# Formation energy and density of states near the Fermi level of crystals of space group I4mm

The table lists the formation energy and density of states near the Fermi level of 12 crystals of space group I4mm, calculated with PBEsol in GPAW 26.7.0. The mean atomic mass column is derived from the formula, not from the calculations.

```
crystal     formation energy (eV/atom)  mean atomic mass (u)  DOS within 0.2 eV of the Fermi level (states/eV per atom)
CdSnPbTe3                        -0.28                 136.9                                                      0.168
LaInRh2Pb                        -0.40                 133.3                                                      0.592
HfMoSe5                          -0.20                  95.6                                                      0.627
In2Ni3Pd                         -0.13                  85.4                                                      0.527
Al4CoNiIr2                       -0.75                  76.2                                                      0.379
BaSrIrO4                         -1.99                  68.7                                                      0.530
HfMoS5                           -0.45                  62.1                                                      0.543
TiTaNbC3                         -0.78                  59.6                                                      0.325
Al3NiRu                          -0.60                  48.1                                                      0.313
SrCaVO4                          -2.82                  34.7                                                      0.313
VMoO5                            -2.00                  32.4                                                      0.289
Ti2VC2N                          -1.09                  30.8                                                      0.424
```

Most crystals with a higher formation energy also show a higher mean atomic mass. Al3NiRu has a higher formation energy than BaSrIrO4, -0.60 eV/atom against -1.99 eV/atom. Its mean atomic mass is nevertheless lower, 48.1 u against 68.7 u. For the 3 crystals that contain oxygen, the mean formation energy is -2.27 eV/atom, against -0.52 eV/atom for the rest. The highest formation energy in the table belongs to In2Ni3Pd, at -0.13 eV/atom, and the lowest to SrCaVO4, at -2.82 eV/atom.